**Crystals of space group P1: computed band gaps**

The table lists the band gaps of 13 crystals of space group P1, which we calculate with TPSS in VASP. Before these calculations, we relax the crystal structures with PBEsol. The mean atomic mass does not come from the calculations. It follows from the formula.

```json
[
  {"crystal": "Mg4SiGe2SnO12", "mean atomic mass (u)": 29.06, "band gap (eV)": 0.79},
  {"crystal": "La2YScBe4O10", "mean atomic mass (u)": 33.76, "band gap (eV)": 4.43},
  {"crystal": "ScInSiGeO7", "mean atomic mass (u)": 33.86, "band gap (eV)": 3.61},
  {"crystal": "TaNbV2O10", "mean atomic mass (u)": 38.27, "band gap (eV)": 1.77},
  {"crystal": "Zr2HfSi3N8", "mean atomic mass (u)": 39.80, "band gap (eV)": 2.64},
  {"crystal": "MgZn2CdO4", "mean atomic mass (u)": 41.43, "band gap (eV)": 0.88},
  {"crystal": "Si3Ge5", "mean atomic mass (u)": 55.93, "band gap (eV)": 0.00},
  {"crystal": "ZrVTe3S5", "mean atomic mass (u)": 68.53, "band gap (eV)": 0.00},
  {"crystal": "Mg5ZnHg2Te4S4", "mean atomic mass (u)": 76.67, "band gap (eV)": 0.71},
  {"crystal": "AlGa2In2As5", "mean atomic mass (u)": 77.07, "band gap (eV)": 0.59},
  {"crystal": "Sc2GeTe2Se2", "mean atomic mass (u)": 82.24, "band gap (eV)": 0.00},
  {"crystal": "HfSnSe2S2", "mean atomic mass (u)": 86.54, "band gap (eV)": 0.15},
  {"crystal": "AuPtGe7Sn", "mean atomic mass (u)": 101.92, "band gap (eV)": 0.00}
]
```

The 3 crystals that contain scandium have a mean band gap of 2.68 eV, and the others have one of 0.75 eV. The table shows a tendency for the mean atomic mass to decrease as the band gap increases.

Zr2HfSi3N8 departs from this tendency. Its band gap is larger than that of Mg4SiGe2SnO12 (2.64 eV against 0.79 eV), but its mean atomic mass is higher (39.80 u against 29.06 u). A further exception appears for AlGa2In2As5 and Si3Ge5. Although AlGa2In2As5 has the larger band gap, with 0.59 eV against 0.00 eV for Si3Ge5, the calculation gives AlGa2In2As5 a mean atomic mass of 77.07 u, which is higher than the 55.93 u of Si3Ge5.